**Density of states near the Fermi level and maximum atomic spin moment for a set of films with (0001) faces**

The table lists 17 films with (0001) faces with their density of states near the Fermi level and maximum atomic spin moment, all calculated with r2SCAN in VASP. Structural relaxation was done first, with PBEsol, and the calculations here were run on the resulting structures.

<table>
<tr><th>crystal</th><th>crystal structure</th><th>film</th><th>DOS within 0.2 eV of the Fermi level (states/eV per atom)</th><th>max. spin moment of an atom (μB)</th></tr>
<tr><td>VSi2(0001)</td><td>–</td><td>8 Å, V at the surface</td><td>0.36</td><td>1.34</td></tr>
<tr><td>Co3Ru(0001)</td><td>P6_3/mmc</td><td>4.0 Å</td><td>0.93</td><td>1.91</td></tr>
<tr><td>Co2Ni3(0001)</td><td>–</td><td>10 Å, Co at the surface</td><td>1.23</td><td>1.96</td></tr>
<tr><td>TiCoO3(0001)</td><td>R-3</td><td>9.2 Å</td><td>0.46</td><td>2.65</td></tr>
<tr><td>Mn3Fe4(0001)</td><td>R-3m</td><td>11.2 Å</td><td>0.87</td><td>3.09</td></tr>
<tr><td>VAlO3(0001)</td><td>R-3</td><td>13.6 Å</td><td>0.48</td><td>1.82</td></tr>
<tr><td>VGe2(0001)</td><td>P6_222</td><td>10.9 Å</td><td>0.57</td><td>1.88</td></tr>
<tr><td>Co2Ni(0001)</td><td>CdI2 type</td><td>6.0 Å</td><td>1.28</td><td>1.98</td></tr>
<tr><td>Co(0001)</td><td>P6_3/mmc</td><td>4.0 Å</td><td>0.60</td><td>1.84</td></tr>
<tr><td>FeRu2(0001)</td><td>–</td><td>13 Å, Fe at the surface</td><td>1.27</td><td>3.02</td></tr>
<tr><td>TaCo3(0001)</td><td>R-3m</td><td>10.3 Å</td><td>0.47</td><td>1.33</td></tr>
<tr><td>Ni3Au2(0001)</td><td>–</td><td>10 Å, Au at the surface</td><td>0.93</td><td>0.75</td></tr>
<tr><td>Mn3Ge(0001)</td><td>P6_3/mmc</td><td>8.2 Å</td><td>0.73</td><td>3.04</td></tr>
<tr><td>Al2Ni9Ge(0001)</td><td>P-3m1</td><td>18.3 Å</td><td>0.65</td><td>0.42</td></tr>
<tr><td>Ni2Cu(0001)</td><td>–</td><td>12 Å, Cu at the surface</td><td>1.00</td><td>0.72</td></tr>
<tr><td>Fe2O3(0001)</td><td>R-3c</td><td>6.6 Å</td><td>0.56</td><td>3.73</td></tr>
<tr><td>NbCrSi4(0001)</td><td>–</td><td>9 Å, Cr at the surface</td><td>0.58</td><td>3.07</td></tr>
</table>

The density of states near the Fermi level is highest for Co2Ni(0001) (1.28 states/eV per atom) and lowest for VSi2(0001) (0.36 states/eV per atom). Sorted by maximum atomic spin moment, the crystals show no clear pattern in their densities of states near the Fermi level.